Crystals of three elements: calculated elastic constant C12 and formation energy

Using PBEsol as implemented in VASP 6.6.1, we computed the elastic constant C12 and formation energy of 9 crystals of three elements. The table below summarizes these values.

| crystal | structure | C12 (GPa) | formation energy (eV/atom) |
|---|---|---|---|
| Ti2InW | P4/mmm | 112.9 | -0.2110 |
| Si2PbC3 | P3m1 | 84.1 | 0.5309 |
| TiSi2C3 | I-4m2 | 49.8 | -0.1050 |
| Ga5InAs6 | P31m | 44.7 | -0.2796 |
| CaHg2Sb2 | P-3m1 | 43.5 | -0.3288 |
| InCu3O2 | R-3m | 40.6 | -0.4434 |
| YH2Cl | P6/mmm | 33.8 | -1.1271 |
| CsBrO3 | R3m | 12.5 | -0.7869 |
| CsRbCl2 | P-3m1 | 12.0 | -1.9660 |

- Of all the entries, Si2PbC3 reaches the highest formation energy, 0.5309 eV/atom, whereas CsRbCl2 shows the lowest, -1.9660 eV/atom.
- In general, the formation energy is higher where the elastic constant C12 is higher, although the trend is not strict.
- An exception is Ti2InW: its elastic constant C12 is higher than that of Si2PbC3 (112.9 GPa against 84.1 GPa), yet its formation energy is lower (-0.2110 eV/atom against 0.5309 eV/atom).